**Calculated values of density, volume per atom and formation energy for crystals that contain strontium**

Using VASP with PBEsol, I obtained the density, volume per atom and formation energy of 12 crystals that contain strontium, listed in the table below. I derived the mean atomic mass from the chemical formula, not from the calculations.

```
crystal         structure  density (g/cm³)  volume per atom (Å³)  formation energy (eV/atom)  mean atomic mass (u)
Sr3GeS               P3m1              3.6                  34.0                      −0.858                 73.51
Sr2TaAlTe6           C2/m              6.2                  30.9                      −0.675                114.88
Sr2PBr               R-3m              3.9                  30.8                      −1.641                 71.53
SrPb3                R-3m              9.6                  30.6                      −0.378                177.30
SrInSn           P6_3/mmc              5.9                  30.4                      −0.552                107.05
SrAg2Sn2           I4/mmm              7.2                  24.9                      −0.398                108.16
SrAl2As2         P6_3/mmc              4.0                  24.4                      −0.650                 58.29
Sr3Zn6Sb2As4         C2/m              5.7                  23.3                      −0.579                 79.89
Ba2Sr2Zr3HfO12       P4mm              6.3                  14.3                      −3.405                 54.70
Ba2SrHf3O9           Cmmm              8.2                  14.1                      −3.505                 69.45
SrSnO3             P4/mbm              6.3                  13.3                      −2.336                 50.87
BaSrRu2O6            Pmma              7.1                  12.3                      −1.859                 52.31
```

Of the crystals in the table, SrPb3 has the highest formation energy (−0.378 eV/atom) and Ba2SrHf3O9 the lowest (−3.505 eV/atom). The mean atomic mass and the formation energy mostly rise together in this table: a higher mean atomic mass usually goes with a higher formation energy. This does not hold for Ba2SrHf3O9 and BaSrRu2O6. Although the mean atomic mass of Ba2SrHf3O9 is higher (69.45 u compared with 52.31 u), its formation energy of −3.505 eV/atom is lower than the −1.859 eV/atom of BaSrRu2O6.